## Computed bulk modulus and elastic constant C33, crystals that contain carbon

For 7 crystals that contain carbon, the table shows bulk modulus and elastic constant C33. These are results of MACE-MPA-0 calculations run in MACE 0.3.16. Unlike the other columns, mean atomic mass follows from the formula alone.

```
crystal     structure  mean atomic mass (u)  bulk modulus (GPa)  C33 (GPa)
Nb3CN2          P-6m2                    53              336.08        622
HfNb2CN2         I4mm                    67              297.28        520
RuMoCN          P-6m2                    56              287.92        602
Zr2Ti2MoC5        R3m                    43              256.31        465
Sc2Hf3PC4         R3m                    70              182.09        303
Si2GeSnC2        P3m1                    45              103.94        188
Rb4CoAuC4       P-3m1                    65               29.58        228
```

The elastic constant C33 and the bulk modulus broadly rise together in this table. Not every pair follows the tendency. RuMoCN has a higher elastic constant C33 than HfNb2CN2 (602 GPa and 520 GPa), but its bulk modulus is lower (287.92 GPa and 297.28 GPa).